### Calculated band gaps for crystals of space group C2

Using VASP with optB88-vdW, we computed the band gaps of 10 crystals of space group C2. The table gives the values. The crystal structures had been relaxed with PBE before these calculations. The mean atomic mass in the table was taken from the formula, not calculated.

```
crystal      mean atomic mass (u)  band gap (eV)
TiSi2O6                     22.23           4.09
Si4GeSnO12                  27.54           3.60
Si2SnO6                     30.10           3.20
Nb5O12                      38.62           0.00
V2MnAuO7                    42.34           0.48
SiGe2PbO8                   42.38           1.63
V2FeAuO7                    42.43           0.45
V2AuRuO7                    46.54           0.00
Al2Ga3InAs6                 68.96           0.38
Au4Br3N3                   106.96           0.00
```

Crystals with a larger band gap mostly had a lower mean atomic mass, though not in every case. Comparing V2FeAuO7 with Nb5O12 gave an exception. V2FeAuO7 had a larger band gap, 0.45 eV against 0.00 eV, and still a mean atomic mass that was higher, 42.43 u against 38.62 u. We split the table into the 4 crystals that contain silicon and the rest. Their mean band gaps were 3.13 eV and 0.22 eV.